We calculated the band gap and lattice parameter b of 14 crystals of space group Cmm2 that contain sulfur with PBE, running VASP 6.6.1, and the values are set out in the table below.

| crystal | band gap (eV) | b (Å) |
|---|---|---|
| Zn3CdTe2S2 | 0.659 | 8.45 |
| VCu3Se2S2 | 0.861 | 7.98 |
| NbAu3Te2S2 | 0.000 | 8.75 |
| ZrHfTi2S8 | 0.155 | 8.50 |
| Zn6Cd2Te2SeS5 | 0.840 | 8.19 |
| CdHg3Te2S2 | 0.000 | 8.94 |
| TaCu3Se2S2 | 1.704 | 8.13 |
| Cu2Ag2SO | 0.623 | 7.70 |
| MgCd3Se2S2 | 1.182 | 8.51 |
| NbCu3Se2S2 | 1.459 | 8.11 |
| Rb2K2SeS4 | 1.413 | 9.54 |
| TaNbTl6Se4S4 | 1.938 | 11.61 |
| HfTiV2S8 | 0.000 | 8.29 |
| Rb4MoSe2S2 | 0.329 | 9.82 |

The band gap increased step by step along the series VCu3Se2S2 0.861 eV, NbCu3Se2S2 1.459 eV, TaCu3Se2S2 1.704 eV, in which one element moved down its group and nothing else changed. The lattice parameter b and the band gap did not show any clear connection here. For the 8 crystals that contain selenium, the mean band gap was 1.216 eV. For the rest of the table it was 0.239 eV. For VCu3Se2S2 and TaCu3Se2S2, the lattice parameter b was almost the same (7.98 Å and 8.13 Å), while the band gap was not (0.861 eV and 1.704 eV).

As a rule, PBE underestimates band gaps compared with measurement. These calculations said nothing about whether all the crystals could actually be made, and several existed only on paper.